### Density, maximum atomic spin moment and volume per atom of crystals of two elements

SIESTA calculations with PBE gave the density, maximum atomic spin moment and volume per atom of the 6 crystals of two elements in the table. The mean atomic mass is taken from the formula, not computed.

```
crystal	structure	density (g/cm³)	max. spin moment of an atom (μB)	mean atomic mass (u)	volume per atom (Å³)
Fe3Pd	Cu3Au type	8.8	2.78	68.5	12.976
FeIr	R-3m	15.3	2.74	124.0	13.418
CrIr3	Cu3Au type	18.8	1.81	157.2	13.887
TiCo3	Cu3Au type	8.0	1.04	56.2	11.626
VPt3	I4/mmm	17.7	0.83	159.0	14.956
NiSe	rock salt	7.1	0.56	68.8	16.060
```

Crystals with a larger volume per atom tend to have a higher mean atomic mass. The tendency fails for NiSe compared with CrIr3. Its volume per atom is larger (16.060 Å³ against 13.887 Å³), but its mean atomic mass is lower (68.8 u against 157.2 u). The volume per atom ranges from 11.626 Å³ for TiCo3 to 16.060 Å³ for NiSe.